**Calculated work function and density of states near the Fermi level of films with (11-20) faces**

This table lists 15 films with (11-20) faces together with their work function and density of states near the Fermi level, each computed with PBE as implemented in CP2K.

```
crystal              crystal structure                     film  work function (eV)  DOS within 0.2 eV of the Fermi level (states/eV per atom)
Co2NiSi6(11-20)                  P-3m1                    7.6 Å                 5.1                                                       0.57
IrRu(11-20)                    WC type                    5.4 Å                 4.8                                                       1.65
Al4CoRh(11-20)                    R-3m                    8.1 Å                 4.5                                                       0.47
TaN(11-20)                     WC type                    7.4 Å                 4.5                                                       0.54
CdCu2Sn(11-20)                   P-6m2                    8.4 Å                 4.3                                                       0.48
Ni(11-20)                          hcp                    3.7 Å                 4.3                                                       1.49
Ti2PBr(11-20)                    P-6m2                   10.0 Å                 4.0                                                       0.93
Sr2Ca3Al5Si5(11-20)                  –  10 Å, Sr at the surface                 3.8                                                       0.42
Zr3Hf2Al(11-20)                      –  10 Å, Al at the surface                 3.7                                                       1.21
TlPb(11-20)                          –  10 Å, Pb at the surface                 3.6                                                       0.53
Zr3NbC4(11-20)                    R-3m                    8.2 Å                 3.5                                                       0.31
TiAl(11-20)                    WC type                    7.2 Å                 3.4                                                       0.92
Hf3N2(11-20)                       R3m                    9.6 Å                 3.4                                                       0.60
ScNb(11-20)                    WC type                    6.1 Å                 3.1                                                       1.52
BaHfCCl(11-20)                     R3m                    3.6 Å                 1.9                                                       0.47
```

Across the table, the density of states near the Fermi level spans from 0.31 states/eV per atom in Zr3NbC4(11-20) up to 1.65 states/eV per atom in IrRu(11-20). Within this set, the work function shows no evident dependence on the density of states near the Fermi level.